# Point defects in crystals that contain molybdenum: distance to the site's neighbours, density of states near the Fermi level and change in volume per atom

For 13 point defects in crystals that contain molybdenum I calculated the distance to the site's neighbours, density of states near the Fermi level and change in volume per atom with LDA, using SIESTA, and collected the results below.

| crystal | crystal structure | defect | mean distance to neighbours (Å) | DOS within 0.4 eV of the Fermi level (states/eV per atom) | change in volume (%) |
|---|---|---|---|---|---|
| ZrMo2 | cubic Laves | 25% Hf | 3.1331 | 0.6 | -0.52 |
| GaMo2C | P6_3/mmc | 12.5% Sn, +1.2% biaxial strain in the (0001) plane | 2.9364 | 0.6 | 1.16 |
| ReMo3Se4S4 | Pm | 25% Br | 2.8301 | 0.2 | 4.15 |
| WMoTe4 | P2_1/m | 6.25% Sb | 2.8034 | 0.3 | -0.73 |
| ReMo3 | P4/mmm | 16.7% Ta | 2.7012 | 0.7 | 1.29 |
| Ta2Mo2TeS7 | Cm | 14.3% As | 2.6476 | 0.5 | 0.39 |
| TaMoS4 | P-6m2 | 6.25% As, −1.2% biaxial strain in the (0001) plane | 2.6203 | 0.4 | 0.89 |
| ZrHfMo4 | F-43m | 6.25% Cr | 2.5764 | 0.6 | -1.23 |
| VW2MoS8 | Pmm2 | Sb-doped, cell of 24 atoms | 2.5516 | 0.4 | 4.03 |
| Ta3MoSe8 | Cm | 12.5% P | 2.4234 | 0.6 | -0.95 |
| TaMoSe2S2 | P3m1 | P-doped, cell of 24 atoms | 2.4213 | 0.4 | -0.04 |
| ZrMoS4 | P-6m2 | V-doped, cell of 24 atoms | 2.3572 | 0.3 | -3.25 |
| VMo3N4 | P-3m1 | 6.25% F, −1% biaxial strain in the (0001) plane | 2.2933 | 0.5 | 1.17 |

Within this table, knowing the change in volume per atom doesn't help much in guessing the distance to the site's neighbours. GaMo2C with 12.5% Sn and VMo3N4 with 6.25% F are close in change in volume per atom, 1.16 % against 1.17 %. In distance to the site's neighbours they sit well apart, 2.9364 Å against 2.2933 Å.